# Calculated maximum gap near the Fermi level and change in volume per atom of point defects in crystals that contain aluminium

Each row holds one of 9 point defects in crystals that contain aluminium, together with its maximum gap near the Fermi level and change in volume per atom. The values come from PBEsol calculations run in VASP 6.6.1.

```
crystal     crystal structure                      defect  max. gap near the Fermi level (eV)  change in volume (%)
Al2GaIn3N6               P3m1  Zn-doped, cell of 36 atoms                                0.52                 -2.09
Sc3Al2GaN6                 Cm                     8.33% O                                1.61                 -1.84
InAlSb2                  P3m1   P-doped, cell of 36 atoms                                0.31                 -1.73
Al5InN6                  P3m1  Mg-doped, cell of 48 atoms                                1.88                 -1.15
Al3Ga2P4N                  Cm  Zn-doped, cell of 30 atoms                                0.80                 -0.38
Al2Ga4As5P               P3m1  Zn-doped, cell of 36 atoms                                0.63                 -0.27
Al3Ga2P5                 Imm2  Zn-doped, cell of 30 atoms                                1.37                 -0.25
Al2Ga3InN6              P-4m2  Cd-doped, cell of 48 atoms                                1.27                  0.09
AlAgO2               P6_3/mmc  Sn-doped, cell of 32 atoms                                0.97                  4.93
```

In this table, change in volume per atom and maximum gap near the Fermi level show no clear relation. Of all entries, Sn-doped AlAgO2 has the largest change in volume per atom (4.93 %) and Zn-doped Al2GaIn3N6 the smallest (-2.09 %).